### Table of substitution energy and density of states near the Fermi level for bismuth-doped crystals that contain germanium

Here we compare 11 bismuth-doped crystals that contain germanium. We calculate their substitution energy and density of states near the Fermi level with PBE, using VASP 6.6.1.

| crystal | crystal structure | defect | substitution energy (eV) | DOS within 0.4 eV of the Fermi level (states/eV per atom) |
|---|---|---|---|---|
| GeSn | P3m1 | Bi-doped, cell of 24 atoms | 0.3 | 0.192 |
| NaAlGe | P4/nmm | Bi-doped, cell of 24 atoms | 0.4 | 0.177 |
| Si4Ge5Sn2C | Cm | Bi-doped, cell of 24 atoms | 0.9 | 0.158 |
| BeGeAs2 | R3m | Bi-doped, cell of 28 atoms | 1.2 | 0.120 |
| PdPtSiGe | P2_1/m | Bi-doped, cell of 32 atoms | 1.2 | 0.313 |
| Si5Ge6Pb | P3m1 | Bi-doped, cell of 36 atoms | 1.3 | 0.206 |
| Si4Ge3C | P-43m | Bi-doped, cell of 32 atoms | 1.4 | 0.157 |
| Ta2SiGe | Imm2 | Bi-doped, cell of 32 atoms | 2.6 | 0.441 |
| W3Si5Ge | Fmm2 | Bi-doped, cell of 27 atoms | 4.2 | 0.200 |
| Si5GeC4 | Cm | Bi-doped, cell of 30 atoms | 4.7 | 0.150 |
| Si5GeSnC5 | P3m1 | Bi-doped, cell of 48 atoms | 4.9 | 0.148 |

Of all entries, Bi-doped Ta2SiGe shows the highest density of states near the Fermi level (0.441 states/eV per atom), while Bi-doped BeGeAs2 shows the lowest density of states near the Fermi level (0.120 states/eV per atom). Across the table, the substitution energy and the density of states near the Fermi level vary without a clear pattern between them. If we take the 4 crystals that contain carbon, their density of states near the Fermi level averages 0.153 states/eV per atom. The rest average 0.236 states/eV per atom. The defects are neutral, and their energies refer to atoms exchanged with the pure elements.